Using mBJ in VASP 6.6.1, the maximum gap near the Fermi level and maximum atomic spin moment were calculated for 7 point defects in crystals that contain tin, and the results are tabulated below. Before the calculations, the structures were relaxed using PBE.

| crystal | crystal structure | defect | max. gap near the Fermi level (eV) | max. spin moment of an atom (μB) |
|---|---|---|---|---|
| SrSnO3 | cubic perovskite | Bi-doped, cell of 40 atoms | 1.449 | 0.210 |
| ZnSnO3 | R32 | Al-doped, cell of 40 atoms | 2.468 | 0.155 |
| Si2GeSn | Pmm2 | V-doped, −2.4% biaxial strain in the (001) plane, cell of 32 atoms | 0.243 | 0.987 |
| GeSnSe4 | I-4 | In-doped, +1.5% biaxial strain in the (001) plane, cell of 30 atoms | 2.019 | 0.123 |
| CaSc2SnO6 | R3 | Zn-doped, cell of 40 atoms | 4.354 | 0.195 |
| TiSnPb2O6 | I4mm | 8.33% F | 1.645 | 0.372 |
| Mg2SiSnN4 | I-4 | O-doped, cell of 32 atoms | 1.941 | 0.304 |

Values of maximum gap near the Fermi level range from 0.243 eV for V-doped Si2GeSn to 4.354 eV for Zn-doped CaSc2SnO6. The maximum atomic spin moment and the maximum gap near the Fermi level broadly run in opposite directions: crystals with a larger maximum atomic spin moment generally have a smaller maximum gap near the Fermi level. Zn-doped CaSc2SnO6 and In-doped GeSnSe4 run against this: Zn-doped CaSc2SnO6 has the larger maximum atomic spin moment (0.195 μB against 0.123 μB), yet its maximum gap near the Fermi level is larger, 4.354 eV against 2.019 eV. Of the entries, 4 contain oxygen. Their mean maximum gap near the Fermi level is 2.479 eV, compared with 1.401 eV for the others.